Crystals that contain sulfur: volume per atom and density

Calculations with PET-MAD-S 1.6+D3(BJ) in UPET gave volume per atom and density for 10 crystals that contain sulfur, as tabulated below.

| crystal | structure | volume per atom (Å³) | density (g/cm³) |
|---|---|---|---|
| Zn2GeSe2S2 | Fmm2 | 22.358 | 4.5 |
| Mg3Cd3TeS5 | P31m | 25.044 | 3.9 |
| BS | R-3m | 13.488 | 2.6 |
| WMoS4 | P-3m1 | 17.904 | 6.3 |
| Mo2SeS3 | P2/m | 18.483 | 5.5 |
| Zr2PtS6 | P-31m | 21.879 | 4.8 |
| ZnHg4S5 | I-4m2 | 24.262 | 7.0 |
| Sb7AsS12 | Pm | 24.247 | 4.5 |
| HfS3 | P2_1/m | 20.325 | 5.6 |
| Ga2SeS | C2/m | 22.969 | 4.5 |

In this table, density and volume per atom show no clear relation. To obtain the density in g/cm³, divide the mean atomic mass in u by the volume per atom in Å³ and multiply by 1.6605. ZnHg4S5 has the highest density, 7.0 g/cm³, and BS the lowest, 2.6 g/cm³.